The table gives effective hole mass and band gap for 17 crystals that contain germanium, calculated with LDA in Quantum ESPRESSO. Mean atomic mass is taken from the formula rather than calculated. Measured band gaps are usually larger than those from LDA.

| crystal | structure | mean atomic mass (u) | hole mass (mₑ) | band gap (eV) |
|---|---|---|---|---|
| LiGe3P3 | Pmc2_1 | 45.39 | 0.4 | 0.6 |
| Si4GeC5 | R3m | 24.50 | 0.5 | 1.2 |
| Ca2SiGeO6 | Fm-3m | 27.69 | 0.9 | 2.5 |
| TiGe3C4 | P3m1 | 39.23 | 0.5 | 1.0 |
| HfGe3Sn4N8 | Pm | 61.45 | 0.5 | 0.9 |
| Zn2GeSe2S2 | P-42m | 60.78 | 0.3 | 1.5 |
| HfSiGeSnO8 | I-4m2 | 43.83 | 2.2 | 2.4 |
| HfTiSiGeO8 | I-4m2 | 37.92 | 2.2 | 2.9 |
| CaGeO3 | Pnma | 32.14 | 1.9 | 2.6 |
| Mg2TiGeO6 | R3 | 26.51 | 1.6 | 3.3 |
| GeSiC2 | P-4m2 | 31.18 | 0.4 | 1.4 |
| Hf3GeSn4N8 | Pm | 74.69 | 0.6 | 1.3 |
| ZrGe5N8 | R-3m | 40.46 | 0.5 | 1.0 |
| Si2GeN4 | P2_1/m | 26.40 | 1.1 | 3.8 |
| SrLi2GeS4 | I-42m | 37.80 | 0.7 | 1.8 |
| BaAlGeH | P3m1 | 59.49 | 0.6 | 0.6 |
| HfSi4GeN8 | Pm | 33.97 | 1.3 | 2.9 |

On the whole, the effective hole mass is larger where the band gap is larger. Not every pair follows the tendency. Zn2GeSe2S2 has a larger band gap than BaAlGeH (1.5 eV and 0.6 eV), but its effective hole mass is smaller (0.3 mₑ and 0.6 mₑ). A further exception is Si2GeN4 against HfSiGeSnO8. Its band gap is larger, 3.8 eV to 2.4 eV, but its effective hole mass, 1.1 mₑ, is smaller than the 2.2 mₑ of HfSiGeSnO8.